## Computed values of formation energy, Poisson's ratio and mean nearest-neighbour distance for crystals that contain tantalum

The table below lists the formation energy, Poisson's ratio and mean nearest-neighbour distance of 14 crystals that contain tantalum, all calculated with PET-OMat-S in UPET 0.3.1.

```
crystal    structure  formation energy (eV/atom)  Poisson's ratio  mean nearest-neighbour distance (Å)
TaNb4P5        P-6m2                       -0.98            0.237                               2.5508
TaNb2CN2        Imm2                       -0.87            0.283                               2.1809
TiTaVC3         P3m1                       -0.68            0.225                               2.1531
TiTa3B4        Pm-3m                       -0.63            0.265                               2.2894
TaNbAs2           Cm                       -0.59            0.273                               2.6281
TaWC            P3m1                       -0.36            0.297                               2.1524
TiTaAl9Mo       Fmm2                       -0.35            0.210                               2.6901
TiTaSi2       P4/mmm                       -0.28            0.362                               2.5603
TiTaCo6       P4/mmm                       -0.25            0.284                               2.5328
TaV2C3         P-62c                       -0.21            0.283                               2.1500
Ta3Mo2        I4/mmm                       -0.16            0.380                               2.7772
Ta2WMo2         Fmmm                       -0.08            0.346                               2.7418
TaRe2      CdI2 type                       -0.06            0.315                               2.7246
ZrTa            Cmmm                        0.16            0.444                               2.9501
```

The formation energy follows the Poisson's ratio fairly well here. In most pairs of crystals, the one with the higher Poisson's ratio also has the higher formation energy. Not every pair follows this pattern. Compare TaNb2CN2 and TiTaAl9Mo: TaNb2CN2 has the higher Poisson's ratio, 0.283 to 0.210, and still its formation energy, -0.87 eV/atom, is lower than the -0.35 eV/atom of TiTaAl9Mo. Compare TaNb2CN2 and TiTaCo6. Their Poisson's ratio is very similar, 0.283 against 0.284, while the formation energy is -0.87 eV/atom for TaNb2CN2 and -0.25 eV/atom for TiTaCo6.